### Crystals with the hcp structure: lattice parameter c and mean nearest-neighbour distance

This data set lists the lattice parameter c and mean nearest-neighbour distance of 10 crystals with the hcp structure. All values were calculated with CHGNet 0.3.0 in the chgnet package.

| crystal | c (Å) | mean nearest-neighbour distance (Å) |
|---|---|---|
| Cu | 4.14 | 2.5467 |
| Zn | 5.00 | 2.6644 |
| Pt | 4.57 | 2.8065 |
| Cd | 5.52 | 3.0763 |
| Tl | 5.76 | 3.5370 |
| Y | 5.87 | 3.5951 |
| Gd | 5.87 | 3.5997 |
| La | 6.15 | 3.7645 |
| Sr | 6.96 | 4.2646 |
| Cs | 9.03 | 5.5224 |

The values of lattice parameter c span from 4.14 Å (Cu) up to 9.03 Å (Cs). In most cases, the entries with a larger lattice parameter c are also those with a larger mean nearest-neighbour distance. The trend does not hold for Zn and Pt. Although Zn has the larger lattice parameter c of the two (5.00 Å versus 4.57 Å), its mean nearest-neighbour distance of 2.6644 Å is smaller than that of Pt (2.8065 Å).